This table gathers calculated values of mean nearest-neighbour distance and effective hole mass for 8 crystals of four elements. The calculations used PBEsol and were run in SIESTA.

```
crystal      structure  mean nearest-neighbour distance (Å)  hole mass (mₑ)
Li4Mg4Bi3As      P-43m                                2.812           0.118
Zn2Hg2SeS3        P3m1                                2.423           0.172
Zn2CdHg2S5        Imm2                                2.410           0.246
Mg4TeSeS2          R3m                                2.533           0.458
Y2ScInN4          C2/m                                2.335           0.596
TaNbTl6Se8       P-43m                                2.706           0.670
Ca2TaBiO6         Pmm2                                2.050           1.146
Ba3Hf2PbO9      P4/mmm                                2.258           1.624
```

As a general tendency, the effective hole mass is smaller in crystals whose mean nearest-neighbour distance is larger. TaNbTl6Se8 and Zn2CdHg2S5 go against this trend: TaNbTl6Se8 has the larger mean nearest-neighbour distance of the two (2.706 Å against 2.410 Å), yet its effective hole mass is larger (0.670 mₑ against 0.246 mₑ). At the two ends of the mean nearest-neighbour distance range sit Li4Mg4Bi3As, with 2.812 Å, and Ca2TaBiO6, with 2.050 Å.